### Young's modulus and band gap of crystals that contain copper

The table below lists the Young's modulus and band gap of 7 crystals that contain copper. All values were calculated with HISS in the unnamed code.

```
crystal             Young's modulus (GPa)  band gap (eV)
LaCuO2 (P6_3/mmc)                   84.48           4.38
MgCuAgSiSe4 (I-4)                   57.88           2.40
Ga2CuAgTe2S2 (C2)                   66.36           1.88
Ga2CuAgTe2SeS (P1)                  64.74           1.79
Al2CuIr (Heusler)                  167.51           0.00
NiCuPd4Sn2 (Pmmm)                  143.32           0.00
Sr2NiCuP2 (P-6m2)                  110.08           0.00
```

As a rule, crystals with a larger band gap are seen to have a lower Young's modulus, although there are exceptions. The trend does not hold everywhere. Compared with Ga2CuAgTe2SeS, LaCuO2 has a larger band gap (4.38 eV against 1.79 eV), but its Young's modulus is higher (84.48 GPa against 64.74 GPa). The 3 crystals that contain silver have a mean Young's modulus of 62.99 GPa. For the others, a mean of 126.35 GPa is found.